A table of minimum direct gap, mean nearest-neighbour distance, electron affinity and surface energy for films with (11-20) faces

Here we summarize r2SCAN calculations in VASP of the minimum direct gap, mean nearest-neighbour distance, electron affinity and surface energy for 9 films with (11-20) faces.

| crystal | crystal structure | film | minimum direct gap (eV) | mean nearest-neighbour distance (Å) | electron affinity (eV) | surface energy (J/m²) |
|---|---|---|---|---|---|---|
| AlGa2As3(11-20) | P3m1 | 10.0 Å | 1.49 | 2.4371 | 4.2 | 0.8 |
| GaBP2(11-20) | R3m | 7.1 Å | 1.31 | 2.0352 | 4.6 | 0.8 |
| HgPbS2(11-20) | R3m | 6.1 Å | 1.79 | 2.5312 | 3.9 | 0.3 |
| AlGaInAs3(11-20) | P3m1 | 4.2 Å | 2.11 | 2.4298 | 3.6 | 0.5 |
| CdHg2Te3(11-20) | P3m1 | 6.9 Å | 1.23 | 2.7944 | 4.0 | 0.2 |
| InBSb2(11-20) | P3m1 | 4.0 Å | 0.97 | 2.3560 | 4.2 | 0.2 |
| Al2SbAs(11-20) | R3m | 10.5 Å | 1.31 | 2.4964 | 4.4 | 0.7 |
| ZnCd2TeSe2(11-20) | P3m1 | 6.6 Å | 1.91 | 2.5420 | 3.8 | 0.4 |
| Cd2HgS3(11-20) | P3m1 | 4.1 Å | 2.09 | 2.4652 | 3.9 | 0.3 |

The electron affinity spans from 3.6 eV for AlGaInAs3(11-20) to 4.6 eV for GaBP2(11-20). Crystals with a larger electron affinity mostly have a smaller minimum direct gap, though the trend is not strict. One exception is GaBP2(11-20), with an electron affinity of 4.6 eV and a minimum direct gap of 1.31 eV, compared with InBSb2(11-20), with an electron affinity of 4.2 eV and a minimum direct gap of 0.97 eV. Its electron affinity is larger, but its minimum direct gap is larger.